# Calculated phonon-limited resistivity at 300 K, mean nearest-neighbour distance and electron–phonon coupling constant for crystals of three elements

For 12 crystals of three elements, the phonon-limited resistivity at 300 K, mean nearest-neighbour distance and electron–phonon coupling constant were calculated with r2SCAN using the unnamed plane-wave code, and the results are collected below.

<table>
<tr><th>crystal</th><th>structure</th><th>resistivity from phonons at 300 K (μΩ cm)</th><th>mean nearest-neighbour distance (Å)</th><th>electron–phonon coupling λ</th></tr>
<tr><td>Mo2SbAs</td><td>P-6m2</td><td>20.8</td><td>2.60</td><td>0.34</td></tr>
<tr><td>TaMoN2</td><td>P-6</td><td>77.9</td><td>2.06</td><td>0.87</td></tr>
<tr><td>TiNi6Si4</td><td>P-6m2</td><td>52.3</td><td>2.28</td><td>0.30</td></tr>
<tr><td>BaRh2As2</td><td>I4/mmm</td><td>38.9</td><td>2.64</td><td>0.52</td></tr>
<tr><td>ZrTi2N3</td><td>P-3m1</td><td>20.2</td><td>2.16</td><td>0.75</td></tr>
<tr><td>Y3ScO</td><td>Pm-3m</td><td>78.1</td><td>2.64</td><td>0.84</td></tr>
<tr><td>Zr3C2N</td><td>I4/mmm</td><td>15.6</td><td>2.32</td><td>0.42</td></tr>
<tr><td>ZrTaSi</td><td>Fmmm</td><td>26.9</td><td>2.67</td><td>0.36</td></tr>
<tr><td>In4CuAu</td><td>P4/mmm</td><td>7.0</td><td>2.76</td><td>0.35</td></tr>
<tr><td>CoNiGe2</td><td>Pmc2_1</td><td>34.6</td><td>2.32</td><td>0.26</td></tr>
<tr><td>MgSc3O</td><td>Pm-3m</td><td>28.0</td><td>2.43</td><td>0.21</td></tr>
<tr><td>BaCuSn3</td><td>I4mm</td><td>17.0</td><td>2.86</td><td>0.30</td></tr>
</table>

TaMoN2 has the largest electron–phonon coupling constant in the table, at 0.87, and MgSc3O the smallest, at 0.21. No clear link between the phonon-limited resistivity at 300 K and the electron–phonon coupling constant shows up in these results. On average, the electron–phonon coupling constant comes to 0.68 for the 3 crystals that contain nitrogen and to 0.39 for the remaining ones.